# Ionisation energy, electron affinity and band gap in films with (11-20) faces

Calculated with PBEsol in VASP: ionisation energy, electron affinity and band gap of 15 films with (11-20) faces.

| crystal | crystal structure | film | ionisation energy (eV) | electron affinity (eV) | band gap (eV) |
|---|---|---|---|---|---|
| Ga2In2SbAsN2(11-20) | – | 7 Å, Sb at the surface | 4.41 | 4.24 | 0.17 |
| GaIn4SbAs4(11-20) | R3m | 6.5 Å | 4.85 | 4.57 | 0.28 |
| In4AsP2N(11-20) | R3m | 10.1 Å | 5.09 | 4.61 | 0.48 |
| TiSiC2(11-20) | P6_3mc | 7.9 Å | 4.38 | 3.48 | 0.89 |
| InAlN2(11-20) | – | 8 Å, In at the surface | 5.35 | 4.33 | 1.02 |
| YNbSN2(11-20) | P-6m2 | 5.5 Å | 5.40 | 4.31 | 1.09 |
| Ga2InSbP2(11-20) | P3m1 | 4.1 Å | 5.35 | 3.78 | 1.56 |
| Zn4CdTe5(11-20) | R3m | 8.7 Å | 5.22 | 3.52 | 1.71 |
| Cd2TeS(11-20) | P3m1 | 6.5 Å | 5.65 | 3.87 | 1.78 |
| Li2NbSbO6(11-20) | R-3 | 5.1 Å | 6.65 | 4.11 | 2.54 |
| AlN(11-20) | wurtzite | 6.2 Å | 5.91 | 3.10 | 2.81 |
| MgZn3S4(11-20) | P3m1 | 7.7 Å | 6.23 | 3.40 | 2.83 |
| SiC(11-20) | wurtzite | 4.6 Å, H-capped | 5.48 | 1.99 | 3.49 |
| Al2O3(11-20) | R3m | 6.0 Å | 6.72 | 2.71 | 4.01 |
| LiBr(11-20) | – | 8 Å, Br at the surface | 7.21 | 2.17 | 5.04 |

4.61 eV for In4AsP2N(11-20) is the largest electron affinity listed. The smallest is 1.99 eV, for SiC(11-20). The table shows a tendency: a larger band gap goes mostly with a smaller electron affinity. The tendency does not always hold. For Li2NbSbO6(11-20), the band gap is larger than for TiSiC2(11-20) (2.54 eV against 0.89 eV), and still its electron affinity is larger (4.11 eV against 3.48 eV). Also against the tendency: In4AsP2N(11-20) has a larger band gap than Ga2In2SbAsN2(11-20) (0.48 eV and 0.17 eV), while its electron affinity is larger (4.61 eV and 4.24 eV).